## Band gap, lattice parameter a and lattice parameter b of crystals of space group Pmn2_1 that contain hydrogen

This table collects band gap, lattice parameter a and lattice parameter b for 7 crystals of space group Pmn2_1 that contain hydrogen, each calculated with PBEsol in VASP.

| crystal | band gap (eV) | a (Å) | b (Å) |
|---|---|---|---|
| AlHO2 | 6.03 | 2.841 | 4.186 |
| GaHO2 | 3.40 | 2.970 | 4.304 |
| BaCaH4 | 2.12 | 3.860 | 6.347 |
| InHO2 | 1.97 | 3.293 | 4.555 |
| CaPbH4 | 0.00 | 3.616 | 5.791 |
| MnHO2 | 0.00 | 2.898 | 4.383 |
| FeHO2 | 0.00 | 2.778 | 4.203 |

The largest lattice parameter a in the table belongs to BaCaH4, at 3.860 Å, and the smallest to FeHO2, at 2.778 Å. Crystals with a larger lattice parameter b mostly have a larger lattice parameter a as well.

MnHO2 and GaHO2 go against this: MnHO2 has the larger lattice parameter b of the two (4.383 Å against 4.304 Å), yet its lattice parameter a is smaller, 2.898 Å against 2.970 Å. AlHO2 2.841 Å, GaHO2 2.970 Å, InHO2 3.293 Å: one element steps down its group, and the lattice parameter a goes up with each step.

With PBEsol, calculated band gaps tend to fall below measured values.